# Density, volume per atom and net spin moment per atom of crystals that contain strontium

Table of density, volume per atom and net spin moment per atom for 15 crystals that contain strontium. The calculations were done in VASP with PBEsol.

| crystal | structure | density (g/cm³) | volume per atom (Å³) | net moment per atom (μB) |
|---|---|---|---|---|
| SrRu2PbO6 | Fm-3m | 8.15 | 12.1 | 0.34 |
| SrCaHfIrO6 | I-4 | 7.93 | 12.4 | 0.09 |
| SrMn2PbO6 | Fm-3m | 7.54 | 11.0 | 0.60 |
| Sr2CrWO6 | Fm-3m | 7.13 | 11.8 | 0.20 |
| BaSrRu2O6 | Imm2 | 7.02 | 12.4 | 0.34 |
| Sr2HfMnO6 | P4/mmm | 6.76 | 12.4 | 0.30 |
| BaSrPrSbO6 | F-43m | 6.30 | 15.4 | 0.20 |
| Sr2NbRuO6 | C2/m | 6.25 | 12.4 | 0.10 |
| Sr2NiTeO6 | I4/m | 6.19 | 12.3 | 0.20 |
| Sr2CuTeO6 | I4/m | 6.13 | 12.5 | 0.10 |
| Sr2FeTeO6 | Fm-3m | 5.90 | 12.8 | 0.41 |
| Sr3Ni2O5 | Immm | 5.71 | 13.4 | 0.08 |
| SrMnIn2 | P4/nmm | 5.64 | 27.4 | 0.00 |
| SrVSi2Sn2 | Amm2 | 5.37 | 22.3 | 0.41 |
| Sr2FeMoS6 | Fm-3m | 4.27 | 20.2 | 0.31 |

Of all crystals in the table, SrRu2PbO6 has the highest density (8.15 g/cm³) and Sr2FeMoS6 the lowest density (4.27 g/cm³). There is a general tendency for a larger volume per atom to come with a lower density. Compare BaSrPrSbO6 with Sr2CuTeO6: volume per atom is 15.4 Å³ and 12.5 Å³, density is 6.30 g/cm³ and 6.13 g/cm³. So BaSrPrSbO6 has the larger volume per atom but the higher density.